Surface energy, density of states near the Fermi level, mean nearest-neighbour distance and work function of films with (11-20) faces

The table below lists the surface energy, density of states near the Fermi level, mean nearest-neighbour distance and work function of 9 films with (11-20) faces, all calculated with PBEsol in VASP 6.6.1.

```
crystal,crystal structure,film,surface energy (J/m²),DOS within 0.2 eV of the Fermi level (states/eV per atom),mean nearest-neighbour distance (Å),work function (eV)
MnAsO3(11-20),R3m,10.9 Å,0.65,0.17,1.853,5.44
PtRu(11-20),WC type,9.6 Å,2.75,1.49,2.593,4.97
FeMo2(11-20),CdI2 type,8.7 Å,2.86,0.93,2.576,4.76
Cd2NF(11-20),R-3m,3.5 Å,0.89,0.35,2.210,4.58
PtSb2(11-20),P-3m1,9.8 Å,0.93,0.60,2.629,4.58
WN(11-20),WC type,11.4 Å,2.07,0.51,2.135,4.53
Re(11-20),hcp,4.1 Å,3.72,1.21,2.520,4.50
TaRu(11-20),R-3m,4.4 Å,2.68,1.14,2.620,4.11
ZrVC2(11-20),R-3m,6.2 Å,3.00,0.41,2.005,3.54
```

Crystals with a larger mean nearest-neighbour distance mostly have a higher density of states near the Fermi level as well. Not every pair fits. PtSb2(11-20) has a mean nearest-neighbour distance of 2.629 Å and Re(11-20) one of 2.520 Å, so the mean nearest-neighbour distance of PtSb2(11-20) is larger, but the density of states near the Fermi level of PtSb2(11-20) is lower: 0.60 states/eV per atom, compared with 1.21 states/eV per atom for Re(11-20).

The mean nearest-neighbour distance is almost identical for PtSb2(11-20) and TaRu(11-20), 2.629 Å against 2.620 Å, yet their densities of states near the Fermi level differ clearly, 0.60 states/eV per atom against 1.14 states/eV per atom. Of the crystals in the table, PtRu(11-20) has the highest density of states near the Fermi level, at 1.49 states/eV per atom, and MnAsO3(11-20) has the lowest density of states near the Fermi level, at 0.17 states/eV per atom.